# Crystals that contain silver: bulk modulus, Poisson's ratio and longitudinal speed of sound

The table lists the bulk modulus, Poisson's ratio and longitudinal speed of sound of 7 crystals that contain silver, calculated with MACE-MPA-0 in MACE.

| crystal | bulk modulus (GPa) | Poisson's ratio | longitudinal speed of sound (km/s) |
|---|---|---|---|
| TlAgS (Pnma) | 27.6 | 0.36 | 2.30 |
| In3Ni2Ag (Cmmm) | 79.6 | 0.30 | 3.97 |
| TiCuAgRu (P4mm) | 102.6 | 0.36 | 4.05 |
| Cu3AgPt2 (Pm) | 165.2 | 0.35 | 4.23 |
| CoCuAgRh (P1) | 139.5 | 0.35 | 4.53 |
| NbCoCuAg (Pmmm) | 148.9 | 0.38 | 4.68 |
| KTa2AgO6 (P4/mmm) | 186.3 | 0.29 | 6.34 |

The bulk modulus ranges from 27.6 GPa for TlAgS to 186.3 GPa for KTa2AgO6. Compared pair by pair, the crystal whose bulk modulus is higher usually has the higher longitudinal speed of sound too. Cu3AgPt2 and CoCuAgRh go against this tendency. Cu3AgPt2 has the higher bulk modulus (165.2 GPa against 139.5 GPa), yet its longitudinal speed of sound is lower: 4.23 km/s against 4.53 km/s.